Listed here are 10 crystals that contain silicon with their mean nearest-neighbour distance, density and density of states near the Fermi level. These are calculated values, obtained with LDA in SIESTA 5.4.2, not measurements. The mean atomic mass needs no calculation of this kind, since it is fixed by the formula of each crystal.

```
crystal,structure,mean nearest-neighbour distance (Å),density (g/cm³),mean atomic mass (u),DOS within 0.2 eV of the Fermi level (states/eV per atom)
PdPtIr2Si4,Pm,2.395,11.636,99.78,0.2
Pd3PtSiGe3,Pm,2.464,10.251,95.04,0.2
HfSi,rock salt,2.625,9.485,103.29,0.3
CoPtIr2Si4,Pm,2.342,11.554,93.85,0.3
ZrSi4Ge2C3,Imm2,2.012,4.405,38.49,0.3
TaSiC2,Pmm2,1.804,8.610,58.26,0.4
Hf3TiAlSi3,Pm,2.531,8.865,86.82,0.4
CdSiGe2Te5,P3m1,2.863,6.605,102.64,0.5
TcSi,P2_13,2.375,7.968,62.54,0.7
HfV3Si4,Pm,2.429,6.777,55.46,0.7
```

The mean nearest-neighbour distance and the mean atomic mass tend to go together here. Where the mean nearest-neighbour distance is larger, the mean atomic mass is mostly higher as well. Hf3TiAlSi3 and PdPtIr2Si4 show an exception. The mean nearest-neighbour distance is larger for Hf3TiAlSi3 (2.531 Å, against 2.395 Å for PdPtIr2Si4), yet the mean atomic mass of Hf3TiAlSi3 is lower: 86.82 u against 99.78 u. A similar mean nearest-neighbour distance does not guarantee a similar mean atomic mass. For PdPtIr2Si4 and HfV3Si4 the mean nearest-neighbour distance is 2.395 Å and 2.429 Å, while the mean atomic mass is 99.78 u and 55.46 u. Of the crystals listed, CdSiGe2Te5 has the largest mean nearest-neighbour distance, at 2.863 Å, and TaSiC2 has the smallest mean nearest-neighbour distance, at 1.804 Å.

These results do not tell us whether every crystal here can be made. A few of them exist only on paper.